Results on volume per atom and density for crystals with the fcc structure

The table below lists volume per atom and density for 9 crystals with the fcc structure, all calculated at the EAM level with LAMMPS.

| crystal | volume per atom (Å³) | density (g/cm³) |
|---|---|---|
| Ni | 10.9 | 8.941 |
| Co | 11.2 | 8.760 |
| Cu | 11.8 | 8.935 |
| Pd | 14.7 | 12.005 |
| Al | 16.6 | 2.697 |
| Ag | 17.1 | 10.473 |
| W | 17.5 | 17.433 |
| Ti | 17.9 | 4.433 |
| Nb | 18.0 | 8.587 |

In this table, density and volume per atom show no clear relation to each other. The relation used here is simple: mean atomic mass divided by volume per atom gives the density. In u per Å³ this must be multiplied by 1.6605 to reach g/cm³. At 18.0 Å³, the volume per atom of Nb is the largest in the set, while Ni comes lowest with 10.9 Å³.